Comparing distance to the site's neighbours and change in volume per atom in point defects in crystals that contain antimony

Each row of the table is one of 10 point defects in crystals that contain antimony, and the columns give the distance to the site's neighbours and change in volume per atom. These numbers were not measured but calculated, with PBE in VASP.

```
crystal      crystal structure                      defect  mean distance to neighbours (Å)  change in volume (%)
Ga3In3Sb4P2               C222  Sn-doped, cell of 24 atoms                           2.8462                  0.85
AlIn5Sb6                    Cm  Cd-doped, cell of 24 atoms                           2.8305                 −0.58
Al4InSb5                  Imm2                      25% Ge                           2.7736                  2.22
In2SbP                   P-4m2                    6.25% Sn                           2.7491                  0.69
CaMn2Sb2                 P-3m1  Sn-doped, cell of 30 atoms                           2.7104                 −0.13
Ga5Sb4P                    R3m                    6.67% Ge                           2.7091                  0.91
Al4SbAsP2                  R3m  Te-doped, cell of 32 atoms                           2.7073                 −0.31
AlGa2SbP2                 P3m1  Sn-doped, cell of 24 atoms                           2.5923                  2.56
Ga3In3SbAs5                 Pm  Si-doped, cell of 24 atoms                           2.4783                  0.23
Ga3SbAsP                  P3m1  Si-doped, cell of 24 atoms                           2.4024                  0.09
```

The crystal with the largest distance to the site's neighbours is Sn-doped Ga3In3Sb4P2 (2.8462 Å), and the one with the smallest distance to the site's neighbours is Si-doped Ga3SbAsP (2.4024 Å). The distance to the site's neighbours and the change in volume per atom show no clear connection in these results.